Computed formation energy, maximum atomic spin moment and band gap on the k-point mesh for crystals of space group C2/c

The table holds 12 crystals of space group C2/c. It lists their formation energy, maximum atomic spin moment and band gap on the k-point mesh. VASP was used to compute these with PBE+U. A gap below 0.1 eV counts as zero. The mean atomic mass does not come from the calculations. The formula fixes it.

```
crystal     formation energy (eV/atom)  max. spin moment of an atom (μB)  mean atomic mass (u)  gap on the k-point mesh (eV)
GdBO3                           -3.495                              6.84                    43                           5.0
EuPt2B2                         -0.603                              6.68                   113                           0.0
CaMnInF7                        -3.210                              4.67                    34                           2.5
Rb2Mn2NiO4                      -1.588                              4.50                    45                           1.3
MnCr2FeO6                       -1.833                              4.25                    31                           1.4
VFePt2O6                        -1.373                              4.21                    59                           0.0
MnBO3                           -2.413                              3.96                    23                           0.3
Mn2AlF9                         -3.132                              3.87                    26                           1.5
Ca3ScMnO6                       -3.138                              3.76                    29                           1.4
Ca3FeGe2O8                      -2.642                              3.74                    32                           2.4
NiBiO2F2                        -1.780                              1.87                    56                           0.2
Sr3V2IrO9                       -2.613                              0.96                    47                           0.0
```

The highest formation energy belongs to EuPt2B2, with -0.603 eV/atom. The lowest belongs to GdBO3, with -3.495 eV/atom. Crystals with a larger band gap on the k-point mesh mostly have a lower formation energy. This is a tendency, not a strict rule. An exception: Rb2Mn2NiO4 has a band gap on the k-point mesh of 1.3 eV, above the 0.0 eV of Sr3V2IrO9. Its formation energy, -1.588 eV/atom, is higher than the -2.613 eV/atom of Sr3V2IrO9. Split the table by whether the crystals contain calcium. The 3 that do have a mean formation energy of -2.997 eV/atom. The rest have -2.092 eV/atom.